The following table gives lattice parameter a and formation energy for 7 crystals of space group Imm2 that contain nitrogen, as calculated by VASP at the LAK level.

| crystal | a (Å) | formation energy (eV/atom) |
|---|---|---|
| Zr2NbCN2 | 3.26 | −1.384 |
| WMo3N2 | 4.23 | −0.215 |
| TiTaVN3 | 3.04 | −1.300 |
| TiTaNbN3 | 3.09 | −1.281 |
| TiVWN3 | 2.99 | −0.897 |
| Hf2NbCN2 | 3.22 | −1.429 |
| YScGaN3 | 3.23 | −1.262 |

No clear dependence of formation energy on lattice parameter a is apparent in these data. Mean lattice parameter a: 3.04 Å for the 3 crystals that contain titanium, 3.49 Å for the rest.